### Density of states near the Fermi level, substitution energy, distance to the site's neighbours and change in volume per atom of point defects in crystals that contain silicon

Using VASP 6.6.1 with SG4, I calculated the density of states near the Fermi level, substitution energy, distance to the site's neighbours and change in volume per atom of 6 point defects in crystals that contain silicon, as listed below.

| crystal | crystal structure | defect | DOS within 0.4 eV of the Fermi level (states/eV per atom) | substitution energy (eV) | mean distance to neighbours (Å) | change in volume (%) |
|---|---|---|---|---|---|---|
| FeSi | CsCl type | Sn-doped, cell of 32 atoms | 0.54 | 2.996 | 2.47 | 2.91 |
| Si7Ge | R-3m | Sb-doped, cell of 32 atoms | 0.45 | 0.357 | 2.68 | 2.29 |
| WSi2 | I4/mmm | Ce-doped, cell of 27 atoms | 0.35 | 3.716 | 2.74 | 4.66 |
| ZrNi2Si2 | I4/mmm | Ta-doped, cell of 25 atoms | 0.60 | 1.641 | 2.94 | -1.35 |
| Nb3Si | Pm-3n | Hf-doped, cell of 32 atoms | 1.06 | 0.358 | 2.97 | 0.67 |
| NiSi | P2_13 | Sn-doped, cell of 32 atoms | 0.37 | 1.529 | 2.55 | 2.80 |

Of all the crystals in the table, Ce-doped WSi2 came out with the largest change in volume per atom, 4.66 %, while Ta-doped ZrNi2Si2 came out with the smallest change in volume per atom, -1.35 %. There was a general tendency for a higher density of states near the Fermi level to go with a smaller change in volume per atom. One exception was Sn-doped FeSi: its density of states near the Fermi level was higher than that of Sb-doped Si7Ge (0.54 states/eV per atom against 0.45 states/eV per atom), yet its change in volume per atom was larger (2.91 % against 2.29 %).

All defects were treated as neutral, with energies referenced to exchanging atoms with the pure elements.